The table below lists the minimum direct gap and volume per atom of 10 crystals that contain oxygen, as calculated with PBEsol+D3(BJ) in SIESTA. The mean atomic mass was determined from the chemical formula and not from the calculations.

| crystal | structure | mean atomic mass (u) | minimum direct gap (eV) | volume per atom (Å³) |
|---|---|---|---|---|
| RbCdCO3F | P-6m2 | 40 | 1.87 | 14.22 |
| ZnSnO3 | R-3 | 46 | 1.40 | 11.35 |
| CaSO4 | F-43m | 23 | 5.49 | 25.17 |
| ZnSiO3 | R-3 | 28 | 4.45 | 8.87 |
| BaCaC2O6 | R-3m | 30 | 4.30 | 13.60 |
| NaTlO2 | R-3m | 65 | 0.79 | 13.23 |
| MgZn2O3 | P-3m1 | 34 | 2.11 | 9.38 |
| Ag4SO | P-43m | 80 | 0.90 | 20.32 |
| Zn2Al3InO8 | Cm | 32 | 2.31 | 10.40 |
| ZnGeO3 | R-3 | 37 | 2.53 | 9.85 |

On the whole, where the minimum direct gap was larger, the mean atomic mass was lower. This tendency did not hold for Ag4SO and NaTlO2. Although Ag4SO had the larger minimum direct gap (0.90 eV against 0.79 eV), its mean atomic mass of 80 u was higher than the 65 u of NaTlO2.